We calculated the minimum direct gap and effective electron mass of 10 crystals that contain lead. The method was TASK, and the program was GPAW 26.7.0. We did not relax the structures again. They had been relaxed with PBE before.

```
crystal           structure  minimum direct gap (eV)  electron mass (mₑ)
CaHgPbSe3               P-6                    0.951                0.64
ZnPbTeSe                R3m                    2.199                0.55
ZrHfPb2O6              P4mm                    3.744                0.36
Cd5Pb3Te8                Cm                    2.039                0.34
Si3PbC4                P3m1                    1.463                0.33
PbZrO3     cubic perovskite                    3.818                0.33
HfPbO3     cubic perovskite                    3.878                0.32
CaSn2PbO6            P4/mmm                    3.721                0.27
SnPbO3     cubic perovskite                    3.634                0.26
SiPbC2                 P3m1                    0.513                0.10
```

Knowing the minimum direct gap of a crystal here does not tell us much about its effective electron mass.